**Table of density and mean nearest-neighbour distance for crystals that contain titanium**

The values in the following table are the density and mean nearest-neighbour distance of 7 crystals that contain titanium. I obtained them from r2SCAN calculations carried out in the unnamed code. I did not calculate the mean atomic mass: it follows from the formula alone.

```
crystal,mean atomic mass (u),density (g/cm³),mean nearest-neighbour distance (Å)
Ti6CN5 (Cmmm),30.77,5.34,2.11
TiTa5C6 (P-3m1),85.39,12.94,2.22
TiVSi2 (P4/mmm),38.74,4.18,2.48
TiVSi2Ge2 (P2),50.04,5.87,2.52
Ti2NiSi2Ge (C2),47.20,5.54,2.56
Ti3Al2Mo (P-3m1),48.92,5.10,2.69
Ti4Al3Ga (Pmmm),42.77,4.47,2.80
```

The highest density in the table belongs to TiTa5C6 (12.94 g/cm³), the lowest to TiVSi2 (4.18 g/cm³). I see a general tendency for the density to be higher in crystals whose mean atomic mass is higher.

Compare Ti4Al3Ga and Ti6CN5. Although the mean atomic mass of Ti4Al3Ga (42.77 u) is higher than that of Ti6CN5 (30.77 u), the density of Ti4Al3Ga (4.47 g/cm³) is lower than that of Ti6CN5 (5.34 g/cm³). Density is mean atomic mass over volume per atom. The volume per atom of Ti4Al3Ga is 15.9 Å³, that of Ti6CN5 is 9.6 Å³, and this difference more than makes up for the heavier atoms of Ti4Al3Ga.